This table holds calculated mean nearest-neighbour distance, effective electron mass and density for 16 crystals of four elements. I ran the calculations in VASP at the PBE level. No calculation was needed for the mean atomic mass, since the formula fixes it.

```
crystal,structure,mean atomic mass (u),mean nearest-neighbour distance (Å),electron mass (mₑ),density (g/cm³)
AlInAg2Te4,I-4,108,2.72,0.064,5.425
Cs7RbPb2Cl12,R32,84,3.15,1.361,3.534
Al2Ga2Sb3As,C2,79,2.58,0.027,4.634
Mg2ZnCdSe4,P-42m,68,2.55,0.138,4.211
KNaBi2O6,R3,58,2.22,0.415,5.735
BaSrCu4O4,I-4m2,54,1.99,0.394,5.588
Hf2SiGeO8,C2/m,49,1.89,0.384,7.485
Mg5TeSe2S2,R3m,47,2.54,0.218,2.937
ScTa2AlO8,Imm2,47,1.97,0.900,6.829
BaCaZr2O6,I-42m,46,2.22,0.996,5.307
Al2GaInP4,Cm,45,2.40,0.218,3.399
AlInCu2O4,Pnnm,42,1.91,0.538,5.669
TiGeSn2O8,Cmm2,40,1.97,0.895,5.881
Sc6AlIn3N10,Amm2,39,2.21,0.298,5.511
KNa2Nb3O9,P3m1,34,2.04,0.832,4.342
Na2MgSi2O6,R-3,20,1.78,0.429,2.722
```

Of the crystals listed, Cs7RbPb2Cl12 has the largest mean nearest-neighbour distance (3.15 Å) and Na2MgSi2O6 the smallest mean nearest-neighbour distance (1.78 Å). Crystals with a larger mean nearest-neighbour distance mostly have a higher mean atomic mass as well.

The tendency does not hold for Sc6AlIn3N10 and Hf2SiGeO8. The mean nearest-neighbour distance of Sc6AlIn3N10 is larger (2.21 Å against 1.89 Å), but its mean atomic mass (39 u) is lower than that of Hf2SiGeO8 (49 u). Compared with BaSrCu4O4, Al2GaInP4 is also out of line. Its mean nearest-neighbour distance is larger (2.40 Å against 1.99 Å), whereas its mean atomic mass is lower (45 u against 54 u).